Surface energy and mean nearest-neighbour distance in a set of films with (100) faces

All values in the table are calculated results: the surface energy and mean nearest-neighbour distance of 9 films with (100) faces, obtained with PBEsol in VASP 6.6.1.

| crystal | crystal structure | film | surface energy (J/m²) | mean nearest-neighbour distance (Å) |
|---|---|---|---|---|
| LiSbTe2(100) | P-42_1m | 14.6 Å | 0.218 | 2.8874 |
| GaIn2Sb2N(100) | I-4m2 | 4.1 Å | 0.370 | 2.3449 |
| InSb(100) | Imm2 | 16.8 Å | 0.429 | 3.0344 |
| Ga3Sb2As(100) | I-4m2 | 6.3 Å | 0.611 | 2.5549 |
| Cu2NCl(100) | C2 | 9.5 Å | 0.686 | 1.8820 |
| TiSiO4(100) | Cmmm | 15.6 Å | 0.862 | 1.7939 |
| Ca4SbPO(100) | I4mm | 6.8 Å | 0.926 | 2.5229 |
| Ru2SiGe(100) | P2_1 | 4.8 Å | 1.973 | 2.4169 |
| W4Mo(100) | C2/m | 19.3 Å | 3.827 | 2.6547 |

- W4Mo(100) comes out with the highest surface energy in the table, 3.827 J/m², while LiSbTe2(100) has the lowest, 0.218 J/m².
- For these crystals, the surface energy does not follow the mean nearest-neighbour distance in any obvious way.
- For the 5 crystals in the table that contain antimony, the mean surface energy comes to 0.511 J/m². For all the others it is 1.837 J/m².